# Calculated density and volume per atom of crystals that contain arsenic

Calculations with GFN1-xTB, run in tblite, provide the density and volume per atom of the 14 crystals that contain arsenic below. The calculations do not produce the mean atomic mass. The formula alone determines it.

| crystal | structure | density (g/cm³) | volume per atom (Å³) | mean atomic mass (u) |
|---|---|---|---|---|
| In4SbAsP2 | P-4m2 | 5.201 | 28.65 | 89.7 |
| AlGa2In2As4P | Cm | 5.088 | 23.72 | 72.7 |
| Al5As4P | I-4 | 3.584 | 21.57 | 46.6 |
| In5As2P3 | C2 | 5.005 | 27.10 | 81.7 |
| Al2GaInAsP3 | Cm | 3.718 | 22.69 | 50.8 |
| AlGa2InAs4 | R3m | 5.063 | 23.82 | 72.6 |
| Al5As3P2 | Cm | 3.257 | 21.50 | 42.2 |
| Al2GaAs2P | P3m1 | 3.803 | 22.16 | 50.8 |
| In5As4N | R3m | 5.823 | 25.32 | 88.8 |
| Al2GaAs2P | Imm2 | 3.819 | 22.07 | 50.8 |
| Ga2In3As5 | I-4m2 | 5.548 | 25.70 | 85.9 |
| AlGa3SbAsP2 | R3m | 4.331 | 23.71 | 61.8 |
| Al2InAs3 | P3m1 | 4.710 | 23.13 | 65.6 |
| Al4AsP3 | R-3m | 3.353 | 17.07 | 34.5 |

In4SbAsP2 shows the largest volume per atom in the table, at 28.65 Å³, while Al4AsP3 shows the smallest volume per atom, at 17.07 Å³. A higher mean atomic mass generally goes along with a larger volume per atom in this table, although the trend is not strict. One exception involves In5As4N and In5As2P3. The mean atomic mass of In5As4N (88.8 u) exceeds that of In5As2P3 (81.7 u), while its volume per atom (25.32 Å³) is smaller than that of In5As2P3 (27.10 Å³). A mean volume per atom of 22.14 Å³ holds for the 10 crystals that contain aluminium, against 26.69 Å³ for the rest.